### Band gap, mean nearest-neighbour distance and layer spacing of sheets that contain sulfur

The band gap, mean nearest-neighbour distance and layer spacing of 9 sheets that contain sulfur fill the table below. None of these numbers is measured. The unnamed code computes them all with PBE+D3(BJ).

```
crystal         form  band gap (eV)  mean nearest-neighbour distance (Å)  layer spacing (Å)
GaTlTeS     4 layers            0.0                                2.605               8.21
NbSeS       3 layers            0.0                                2.510               6.17
Nb2W3Se5S5  2 layers            0.0                                2.465               6.13
Hf3Se5S     3 layers            0.4                                2.623               6.06
TiSnSe2S2   3 layers            0.0                                2.505               5.92
ZrHf2TiS8   2 layers            0.6                                2.495               5.72
PtSn2Se2S4  2 layers            1.0                                2.493               5.66
PtSnS4      2 layers            1.2                                2.429               5.34
Li3AlGa2S6  3 layers            2.1                                2.325               4.97
```

Crystals with a larger band gap mostly have a smaller layer spacing. Compare Hf3Se5S with TiSnSe2S2. The band gap is larger for Hf3Se5S, 0.4 eV against 0.0 eV, and still the layer spacing of Hf3Se5S is larger: 6.06 Å against 5.92 Å. On average, the band gap comes to 0.3 eV for the 5 crystals that contain selenium and to 1.0 eV for the rest.